**Elastic constant C44, maximum zone-centre phonon frequency without LO shift, minimum optical phonon frequency and lattice parameter a for a set of crystals of space group I4mm that contain palladium**

I run EAM calculations in LAMMPS 22 Jul 2025 for 6 crystals of space group I4mm that contain palladium, and the table shows the resulting elastic constant C44, maximum zone-centre phonon frequency without LO shift, minimum optical phonon frequency and lattice parameter a.

```
crystal    C44 (GPa)  max. phonon at Γ, no LO shift (cm⁻¹)  min. optical phonon at Γ (cm⁻¹)  a (Å)
CoNi2Pd2       82.71                                   266                            90.52   2.65
CoNiPd         86.24                                   255                           136.59   2.63
Fe2Co2Pd3      94.62                                   284                            78.45   2.72
FeCoPd         94.87                                   259                           144.55   2.68
CoPdPt         97.34                                   243                           108.56   2.69
Fe2CoPd2      100.88                                   279                           113.50   2.84
```

Crystals with a higher elastic constant C44 mostly have a larger lattice parameter a as well, though not without exception. Against this tendency, CoNiPd has a higher elastic constant C44 than CoNi2Pd2 (86.24 GPa against 82.71 GPa) and yet a smaller lattice parameter a (2.63 Å against 2.65 Å).